This memo covers 9 crystals that contain arsenic. For each one the table gives the formation energy, maximum zone-centre phonon frequency without LO shift and minimum direct gap, calculated with optB88-vdW in CP2K 2026.2.

| crystal | formation energy (eV/atom) | max. phonon at Γ, no LO shift (cm⁻¹) | minimum direct gap (eV) |
|---|---|---|---|
| ZnBiAsSe (R3m) | −0.25 | 218 | 0.582 |
| Al2SbAs (R3m) | −0.42 | 346 | 0.449 |
| Ca2AsBr (P-6m2) | −1.56 | 212 | 1.166 |
| CdSiAs2 (I-42d) | −0.10 | 364 | 0.256 |
| ScZnAsSe (R3m) | −0.83 | 268 | 1.624 |
| SrCa2As2 (P-3m1) | −1.26 | 214 | 1.778 |
| Al3Ga2As5 (R3m) | −0.51 | 373 | 0.742 |
| As2Te2Se (R-3m) | −0.09 | 211 | 0.465 |
| ScPbAsI2 (P-6m2) | −0.71 | 289 | 0.896 |

Sorting the table by formation energy puts most crystals in roughly the reverse order by minimum direct gap, so a higher formation energy usually means a smaller minimum direct gap. An example against the trend: ZnBiAsSe has a higher formation energy than Al2SbAs, −0.25 eV/atom compared with −0.42 eV/atom, and still a larger minimum direct gap, 0.582 eV compared with 0.449 eV. Of all entries, As2Te2Se shows the highest formation energy (−0.09 eV/atom), while Ca2AsBr shows the lowest formation energy (−1.56 eV/atom).